Crystals of space group R-3m: elastic constant C44, maximum zone-centre phonon frequency without LO shift and elastic constant C33

This table holds calculated values of the elastic constant C44, maximum zone-centre phonon frequency without LO shift and elastic constant C33 for 9 crystals of space group R-3m, obtained with SevenNet-0 in SevenNet.

```json
[
  {"crystal": "NbCu", "C44 (GPa)": 30.42, "max. phonon at Γ, no LO shift (cm⁻¹)": 188.87, "C33 (GPa)": 274.94},
  {"crystal": "Hf3V2N5", "C44 (GPa)": 79.55, "max. phonon at Γ, no LO shift (cm⁻¹)": 564.08, "C33 (GPa)": 363.78},
  {"crystal": "Ca2TeO", "C44 (GPa)": 28.90, "max. phonon at Γ, no LO shift (cm⁻¹)": 233.45, "C33 (GPa)": 88.41},
  {"crystal": "Fe2NiPt", "C44 (GPa)": 31.54, "max. phonon at Γ, no LO shift (cm⁻¹)": 312.23, "C33 (GPa)": 383.54},
  {"crystal": "Zr3Si3N8", "C44 (GPa)": 71.83, "max. phonon at Γ, no LO shift (cm⁻¹)": 875.02, "C33 (GPa)": 435.69},
  {"crystal": "Fe2Co3Pt3", "C44 (GPa)": 20.31, "max. phonon at Γ, no LO shift (cm⁻¹)": 236.95, "C33 (GPa)": 397.91},
  {"crystal": "Fe3Co3S8", "C44 (GPa)": 39.48, "max. phonon at Γ, no LO shift (cm⁻¹)": 377.88, "C33 (GPa)": 176.04},
  {"crystal": "Nb7Pt6", "C44 (GPa)": 7.11, "max. phonon at Γ, no LO shift (cm⁻¹)": 249.76, "C33 (GPa)": 302.04},
  {"crystal": "AlCuO2", "C44 (GPa)": 32.92, "max. phonon at Γ, no LO shift (cm⁻¹)": 633.57, "C33 (GPa)": 556.09}
]
```

In most cases, a crystal with a higher maximum zone-centre phonon frequency without LO shift also has a higher elastic constant C44. An exception is Nb7Pt6: its maximum zone-centre phonon frequency without LO shift of 249.76 cm⁻¹ is higher than that of NbCu (188.87 cm⁻¹), while its elastic constant C44 of 7.11 GPa is lower than that of NbCu (30.42 GPa). Of the crystals in the table, 3 contain platinum. Their mean elastic constant C44 is 19.65 GPa, that of the others 47.18 GPa.